## Calculated volume per atom, maximum zone-centre phonon frequency without LO shift and minimum optical phonon frequency for crystals that contain titanium

This table lists the volume per atom, maximum zone-centre phonon frequency without LO shift and minimum optical phonon frequency of 10 crystals that contain titanium. We calculate all values with r2SCAN+D3(BJ)-ATM in the unnamed code.

| crystal | structure | volume per atom (Å³) | max. phonon at Γ, no LO shift (cm⁻¹) | min. optical phonon at Γ (cm⁻¹) |
|---|---|---|---|---|
| ZrTiO4 | I-4m2 | 12.798 | 667.70 | −146 |
| HfTiO4 | I-4m2 | 12.644 | 688.41 | −122 |
| HfTiSi2S8 | I-4m2 | 19.912 | 611.41 | −55 |
| TiSiO4 | F-43m | 20.402 | 1098.92 | −39 |
| TiSnO4 | I4_1md | 11.211 | 786.87 | 85 |
| Ti2AlCuO6 | R3 | 9.711 | 732.96 | 88 |
| TiSnO4 | I-4m2 | 12.550 | 786.91 | 107 |
| TiZnO3 | R-3 | 10.232 | 709.48 | 141 |
| HfTiN2 | Pmmn | 10.521 | 687.78 | 146 |
| TiSiO4 | I-4m2 | 9.958 | 815.20 | 257 |

The table's largest volume per atom belongs to TiSiO4 (F-43m) (20.402 Å³), its smallest to Ti2AlCuO6 (9.711 Å³). Crystals with a larger volume per atom mostly have a lower minimum optical phonon frequency. HfTiN2 and Ti2AlCuO6 run against this tendency: HfTiN2 has the larger volume per atom (10.521 Å³ against 9.711 Å³), yet its minimum optical phonon frequency is higher (146 cm⁻¹ against 88 cm⁻¹). A further exception involves TiSiO4 (F-43m) and ZrTiO4. TiSiO4 (F-43m) has the larger volume per atom (20.402 Å³ against 12.798 Å³), but its minimum optical phonon frequency is higher (−39 cm⁻¹ against −146 cm⁻¹). The phonon table lists imaginary frequencies as negative numbers. Any such entry means the structure is unstable in the form given.